Mean nearest-neighbour distance and surface energy of films with (110) faces

Below are the mean nearest-neighbour distance and surface energy of 8 films with (110) faces. All values come from PET-OMat-S calculations run in UPET 0.3.1.

```
crystal        crystal structure    film  mean nearest-neighbour distance (Å)  surface energy (J/m²)
NiAu(110)                 P4/mmm   4.2 Å                                 2.59                  1.337
Ga2AsP(110)                I-42d  17.7 Å                                 2.40                  0.631
MnCoB4(110)                 Pmm2   7.1 Å                                 1.81                  2.092
AlRu(110)              CsCl type  10.5 Å                                 2.59                  2.112
Na2Se(110)          antifluorite  14.5 Å                                 2.91                  0.319
Fe3Pd2Pt(110)             P4/mmm   3.8 Å                                 2.57                  1.905
W(110)                       bcc   6.7 Å                                 2.69                  3.183
NiPt(110)                 P4/mmm   7.6 Å                                 2.60                  2.134
```

At 2.91 Å, the mean nearest-neighbour distance of Na2Se(110) is the largest in the table. The smallest is that of MnCoB4(110), at 1.81 Å. Here the surface energy shows no consistent relation to the mean nearest-neighbour distance.